For 8 crystals of space group I-42d, elastic constant C33, transverse speed of sound, Poisson's ratio and elastic constant C44 were calculated with PET-OMAD-S in UPET 0.3.1 and are given in the table.

| crystal | C33 (GPa) | transverse speed of sound (km/s) | Poisson's ratio | C44 (GPa) |
|---|---|---|---|---|
| CuSbN2 | 180.9 | 2.3 | 0.381 | 49.2 |
| Mg2TeSe | 44.8 | 1.7 | 0.374 | 15.6 |
| CuInS2 | 89.8 | 2.2 | 0.360 | 34.8 |
| TlCuTe2 | 57.3 | 1.5 | 0.345 | 21.4 |
| AlCuTe2 | 73.8 | 2.0 | 0.332 | 29.8 |
| CdBi2S4 | 64.4 | 1.8 | 0.324 | 18.2 |
| BSi2Sb | 142.6 | 3.6 | 0.246 | 74.9 |
| SiSe2 | 42.2 | 1.9 | 0.209 | 25.2 |

Of the crystals listed, BSi2Sb had the highest elastic constant C44, 74.9 GPa, and Mg2TeSe the lowest elastic constant C44, 15.6 GPa. A tendency showed between transverse speed of sound and elastic constant C44: the two mostly rose together. The comparison of Mg2TeSe with TlCuTe2 ran the other way. With 1.7 km/s against 1.5 km/s, Mg2TeSe had the higher transverse speed of sound, yet its elastic constant C44 of 15.6 GPa was lower than the 21.4 GPa of TlCuTe2. The 3 crystals that contain tellurium had a mean elastic constant C44 of 22.3 GPa, the others one of 40.5 GPa.